A table of calculated band gaps for crystals that contain oxygen

For 15 crystals that contain oxygen, the band gaps were computed at the RPBE level with SIESTA. The values are given in the table. All calculations used structures previously relaxed with PBE. Values of the mean atomic mass were taken from the formula of each crystal rather than from the calculations.

```
crystal             band gap (eV)  mean atomic mass (u)
MnHgPb2O4 (P4/mmm)          0.228                  91.7
Ba2ScNbO6 (Amm2)            1.666                  50.9
VWO4 (Cmmm)                 0.000                  49.8
Ba3Ti2NbO9 (P-3m1)          0.000                  49.6
Ba2SrTi3O9 (P4mm)           1.822                  43.3
CaCo2CO (Fmmm)              0.000                  37.2
FeNiGe2O6 (R-3)             0.000                  35.6
Ti3InO6 (R3)                0.000                  35.4
LiNbO3 (R-3)                3.918                  29.6
Sc2CrFeO6 (R3)              0.600                  29.4
MgTi2CoO6 (R3)              0.492                  27.5
Li2ZrO3 (C2/c)              3.889                  25.5
Li4GeS3O (Cmc2_1)           1.876                  23.6
SiO2 (P3_221)               5.884                  20.0
SiO2 (C222_1)               5.731                  20.0
```

In general, a larger band gap went together with a lower mean atomic mass, although not in every case. One deviation concerned Ba2ScNbO6 and Ti3InO6. Although Ba2ScNbO6 had the larger band gap, with 1.666 eV against 0.000 eV, its mean atomic mass (50.9 u) was higher than that of Ti3InO6 (35.4 u). Averaged over the 3 crystals that contain lithium, the band gap was 3.228 eV. The remaining crystals averaged 1.369 eV.